**Computed density and Debye temperature for crystals that contain selenium**

Below are 13 crystals that contain selenium. Their density and Debye temperature were calculated with PW91. The program was SIESTA 5.4.2. The column with the mean atomic mass needs no calculation. The formula determines it.

```
crystal     structure  mean atomic mass (u)  density (g/cm³)  elastic Debye temperature (K)
Hg2SeS            R3m                   128            7.362                          145.4
CdSe        rock salt                    96            6.728                          244.8
SnSe        rock salt                    99            5.765                          242.7
CdSe      zinc blende                    96            5.434                          179.1
CdSe         wurtzite                    96            5.429                          180.2
ZnCd2Se3        I-4m2                    88            5.255                          199.5
ZnSe         wurtzite                    72            5.126                          262.0
Cd2SeS           P3m1                    84            5.094                          184.3
Cd2SeS            R3m                    84            4.995                          195.8
CaGa2Se4          I-4                    71            4.317                          192.2
MgSe        rock salt                    52            4.038                          388.3
Mg3TeSeS         P3m1                    52            3.033                          248.8
Mg2SeS            R3m                    40            2.604                          294.5
```

Compare the Debye temperature with the mean atomic mass. Where the Debye temperature is higher, the mean atomic mass tends to be lower. An exception is CdSe (rock salt). Its Debye temperature of 244.8 K is higher than the 192.2 K of CaGa2Se4. Its mean atomic mass of 96 u is higher than the 71 u of CaGa2Se4. SnSe and Cd2SeS (P3m1) are another exception. SnSe has the higher Debye temperature, with 242.7 K against 184.3 K. Yet its mean atomic mass of 99 u is higher than that of Cd2SeS (P3m1), which is 84 u. MgSe has the highest Debye temperature, with 388.3 K. Hg2SeS has the lowest, with 145.4 K. Split the table into two groups. The 3 crystals that contain magnesium have a mean Debye temperature of 310.5 K. The rest have a mean of 202.6 K.